Using VASP 6.6.1 with optB88-vdW, we computed the band gap and effective electron mass of 9 crystals that contain gallium. The results are listed in the table. All crystals had first been relaxed with PBE+D3(BJ), and these structures were then used for the calculations. No calculation was needed for the mean atomic mass, as it was obtained from the formula of each crystal.

| crystal | structure | band gap (eV) | mean atomic mass (u) | electron mass (mₑ) |
|---|---|---|---|---|
| Ga2TeSe | P6_3mc | 0.30 | 86.5 | 0.079 |
| GaInSe2 | P6_3mc | 0.32 | 85.6 | 0.068 |
| Ga8TeSe7 | P3m1 | 0.45 | 77.4 | 0.087 |
| Ga7InSe8 | P3m1 | 0.52 | 77.2 | 0.089 |
| GaInSeS | P-6m2 | 0.52 | 73.9 | 0.118 |
| GaCuCl4 | P2/m | 0.65 | 45.8 | 0.662 |
| Ga3InSe2S2 | P3m1 | 0.76 | 68.3 | 0.133 |
| GaInS2 | P6_3mc | 0.90 | 62.2 | 0.154 |
| Ga2SeS | P3m1 | 1.02 | 62.6 | 0.149 |

When the crystals were compared, those with a higher mean atomic mass mostly had a smaller effective electron mass. Ga2TeSe and GaInSe2 went against this. With 86.5 u, Ga2TeSe had a higher mean atomic mass than GaInSe2, which had 85.6 u. Even so, the effective electron mass of Ga2TeSe, 0.079 mₑ, was larger than that of GaInSe2, 0.068 mₑ. The largest effective electron mass in the table was found for GaCuCl4, at 0.662 mₑ, while the smallest effective electron mass was that of GaInSe2, at 0.068 mₑ.